Results for crystals of space group P-3m1 that contain carbon: shear modulus, maximum zone-centre phonon frequency without LO shift and longitudinal speed of sound

For each of 8 crystals of space group P-3m1 that contain carbon, the table gives shear modulus, maximum zone-centre phonon frequency without LO shift and longitudinal speed of sound. Values are results of MACE-MPA-0 calculations carried out with MACE.

\begin{tabular}{lrrr}
\hline
crystal & shear modulus (GPa) & max. phonon at Γ, no LO shift (cm⁻¹) & longitudinal speed of sound (km/s) \\
\hline
Ta3Nb3P4C2 & 67.51 & 535.06 & 5.25 \\
TiTaC & 71.36 & 551.62 & 5.37 \\
Nb3CS2 & 68.10 & 578.83 & 6.15 \\
Hf3C2N & 190.59 & 575.79 & 6.37 \\
TaVC2 & 165.63 & 615.14 & 7.36 \\
TaMoC2 & 176.15 & 620.04 & 7.53 \\
HfTi2CN2 & 177.17 & 579.23 & 7.75 \\
Zr4Nb2CN5 & 155.31 & 651.91 & 8.17 \\
\hline
\end{tabular}

In general, the maximum zone-centre phonon frequency without LO shift is higher where the longitudinal speed of sound is higher. The relation is a tendency, not a rule. Hf3C2N and Nb3CS2 do not follow this tendency. Hf3C2N has the higher longitudinal speed of sound (6.37 km/s against 6.15 km/s), but its maximum zone-centre phonon frequency without LO shift (575.79 cm⁻¹) is lower than that of Nb3CS2 (578.83 cm⁻¹). The highest maximum zone-centre phonon frequency without LO shift in the table belongs to Zr4Nb2CN5 (651.91 cm⁻¹), the lowest to Ta3Nb3P4C2 (535.06 cm⁻¹).